The following values of formation energy and mean nearest-neighbour distance for 15 crystals that contain lead are calculated, not measured. The calculations used PBE+D3 as implemented in CP2K. The mean atomic mass is not a calculated result but follows directly from the formula.

| crystal | structure | formation energy (eV/atom) | mean atomic mass (u) | mean nearest-neighbour distance (Å) |
|---|---|---|---|---|
| SiPbC2 | P6_3mc | 0.857 | 65 | 1.98 |
| SiPb3 | P3m1 | 0.419 | 162 | 2.81 |
| Si3Pb3N8 | R3 | 0.201 | 58 | 1.85 |
| SiPbP2 | P3m1 | 0.044 | 74 | 2.36 |
| ZnPbAsP | P3m1 | -0.003 | 95 | 2.51 |
| HgPbTe2 | R3m | -0.102 | 166 | 2.91 |
| HgPbS2 | R3m | -0.315 | 118 | 2.79 |
| CaCu2PbSe4 | I-4 | -0.551 | 86 | 2.51 |
| HgPbO3 | R32 | -0.647 | 91 | 2.24 |
| PbO | Pbcm | -1.100 | 112 | 2.29 |
| BaPbSO2 | P4/mmm | -1.310 | 82 | 2.50 |
| Ca3PbO | Pm-3m | -1.648 | 69 | 2.62 |
| Cs2BaPbI6 | P4/mmm | -1.654 | 137 | 3.48 |
| CsPbCl3 | cubic perovskite | -1.724 | 89 | 3.09 |
| Ca2PbO4 | Pbam | -2.178 | 50 | 2.25 |

The mean nearest-neighbour distance and the mean atomic mass tend to go up and down together across the table. The tendency does not hold for HgPbO3 and Ca3PbO. Although HgPbO3 has a higher mean atomic mass (91 u, against 69 u for Ca3PbO), its mean nearest-neighbour distance of 2.24 Å is smaller than the 2.62 Å of Ca3PbO. Another exception is PbO, whose mean atomic mass of 112 u is higher than the 86 u of CaCu2PbSe4, while its mean nearest-neighbour distance of 2.29 Å is nonetheless smaller than that of CaCu2PbSe4, which is 2.51 Å. The mean nearest-neighbour distance ranges from 1.85 Å for Si3Pb3N8 to 3.48 Å for Cs2BaPbI6.